**Summary of surface energy and work function for films with (110) faces**

The following table gives the surface energy and work function of 21 films with (110) faces, as calculated in Quantum ESPRESSO with PBEsol.

```
crystal         crystal structure    film  surface energy (J/m²)  work function (eV)
CuAgO4(110)                  Imma   6.1 Å                    0.4                 6.9
NiRu3(110)                   Pmmm   8.6 Å                    2.6                 5.2
WMoSi2Ge2(110)               C2/m   6.0 Å                    2.2                 4.9
CoSi(110)               CsCl type   9.7 Å                    1.2                 4.9
Ni2Cu3(110)                I4/mmm   7.0 Å                    2.2                 4.9
NiPdSi2(110)                 P4mm   4.6 Å                    1.1                 4.9
Ta(110)                       bcc   7.0 Å                    2.6                 4.9
TaAlNiRu(110)                P4mm   6.3 Å                    2.2                 4.6
Li2Au5(110)                  C2/m   8.0 Å                    1.2                 4.5
Fe3NiB2(110)                 Fmm2   7.2 Å                    2.9                 4.5
AlN(110)                rock salt   4.3 Å                    3.8                 4.4
LiAl2Rh(110)              Heusler  12.7 Å                    1.5                 4.3
Ag(110)                       fcc   5.7 Å                    1.2                 4.3
LiBi(110)                  P4/mmm   7.1 Å                    0.5                 4.3
TiNbCu4(110)                 Amm2   3.8 Å                    2.1                 3.9
LiBeCuIr(110)               F-43m   5.9 Å                    1.6                 3.9
YIr(110)                CsCl type  14.3 Å                    1.6                 3.8
Li3Ag(110)                  Fm-3m   9.1 Å                    0.6                 3.3
Ti2NbN3(110)               I4/mmm   6.4 Å                    1.5                 3.0
ZrHf2CN2(110)                I4mm   6.8 Å                    1.7                 2.7
Ba3Sr(110)                  Fm-3m   6.8 Å                    0.4                 2.5
```

The work function does not follow the surface energy in any clear way across this set. Splitting the table by whether the crystals contain silver gives 3 crystals with a mean surface energy of 0.7 J/m², and a mean of 1.8 J/m² for the rest.